### Computed maximum gap near the Fermi level and distance to the site's neighbours for point defects in crystals that contain antimony

Here we summarize r2SCAN+rVV10 calculations in VASP of the maximum gap near the Fermi level and distance to the site's neighbours for 9 point defects in crystals that contain antimony.

```
crystal      crystal structure                             defect  max. gap near the Fermi level (eV)  mean distance to neighbours (Å)
BiSbTe3                      –  Si-doped, sheet, cell of 30 atoms                                0.42                             2.82
Al2Ga3Sb5                I-4m2                             20% Bi                                0.56                             2.72
GeSb2Te2Se2                R3m          S-doped, cell of 28 atoms                                0.61                             2.97
ScGe2SbTe5                P3m1                              5% Cl                                0.53                             3.03
GeBiSbS4                   R3m         Sn-doped, cell of 28 atoms                                0.39                             2.83
AlInSbP                    R3m                             25% Be                                0.59                             2.40
BiSb3Se6                   R3m         Cd-doped, cell of 30 atoms                                0.28                             2.88
GeSb2Te3Se                  Pm          I-doped, cell of 28 atoms                                0.42                             3.04
ScBi2SbTe6                   –  Cd-doped, sheet, cell of 20 atoms                                1.28                             3.09
```

The distance to the site's neighbours and the maximum gap near the Fermi level do not show any clear connection across these crystals.